### Calculated mean nearest-neighbour distance and density for crystals of space group R-3m that contain nitrogen

The mean nearest-neighbour distance and density of 13 crystals of space group R-3m that contain nitrogen, calculated at the PET-OMAD-S level with UPET, are listed in the table. Unlike the other quantities, the mean atomic mass is fixed by the chemical formula and requires no calculation.

```json
[
  {"crystal": "CaCN2", "mean nearest-neighbour distance (Å)": 1.5360, "density (g/cm³)": 2.33, "mean atomic mass (u)": 20.03},
  {"crystal": "V3Al3N8", "mean nearest-neighbour distance (Å)": 1.8599, "density (g/cm³)": 4.29, "mean atomic mass (u)": 24.70},
  {"crystal": "Nb3Al3N8", "mean nearest-neighbour distance (Å)": 1.9715, "density (g/cm³)": 5.19, "mean atomic mass (u)": 33.69},
  {"crystal": "Ti4MoN5", "mean nearest-neighbour distance (Å)": 2.0992, "density (g/cm³)": 6.32, "mean atomic mass (u)": 35.75},
  {"crystal": "AlSbN2", "mean nearest-neighbour distance (Å)": 2.1812, "density (g/cm³)": 6.38, "mean atomic mass (u)": 44.19},
  {"crystal": "NbCuN2", "mean nearest-neighbour distance (Å)": 1.8901, "density (g/cm³)": 6.29, "mean atomic mass (u)": 46.12},
  {"crystal": "Y2ScInN4", "mean nearest-neighbour distance (Å)": 2.3386, "density (g/cm³)": 6.27, "mean atomic mass (u)": 49.20},
  {"crystal": "Ta3Al3N8", "mean nearest-neighbour distance (Å)": 1.9752, "density (g/cm³)": 8.08, "mean atomic mass (u)": 52.56},
  {"crystal": "Nb4CN3", "mean nearest-neighbour distance (Å)": 2.1725, "density (g/cm³)": 8.26, "mean atomic mass (u)": 53.21},
  {"crystal": "Y3InN4", "mean nearest-neighbour distance (Å)": 2.3938, "density (g/cm³)": 6.58, "mean atomic mass (u)": 54.70},
  {"crystal": "Y2PN", "mean nearest-neighbour distance (Å)": 2.5595, "density (g/cm³)": 5.19, "mean atomic mass (u)": 55.70},
  {"crystal": "Sr2BrN", "mean nearest-neighbour distance (Å)": 2.7584, "density (g/cm³)": 4.71, "mean atomic mass (u)": 67.29},
  {"crystal": "Hf4TaC2N3", "mean nearest-neighbour distance (Å)": 2.2425, "density (g/cm³)": 13.94, "mean atomic mass (u)": 96.10}
]
```

Among the crystals listed, Sr2BrN exhibits the largest mean nearest-neighbour distance, at 2.7584 Å, while CaCN2 exhibits the smallest, at 1.5360 Å. In most cases, the mean nearest-neighbour distance is larger where the mean atomic mass is higher.

An exception is provided by Ta3Al3N8 and AlSbN2: Ta3Al3N8 has the higher mean atomic mass (52.56 u against 44.19 u), yet its mean nearest-neighbour distance is smaller (1.9752 Å against 2.1812 Å). A similar exception is presented by NbCuN2 and Ti4MoN5. For NbCuN2, a higher mean atomic mass was calculated (46.12 u, compared with 35.75 u for Ti4MoN5), but the mean nearest-neighbour distance obtained for NbCuN2 (1.8901 Å) is smaller than that of Ti4MoN5, which amounts to 2.0992 Å. For the series V3Al3N8 1.8599 Å, Nb3Al3N8 1.9715 Å, Ta3Al3N8 1.9752 Å, obtained by moving one element down its group, each step is accompanied by an increase in mean nearest-neighbour distance.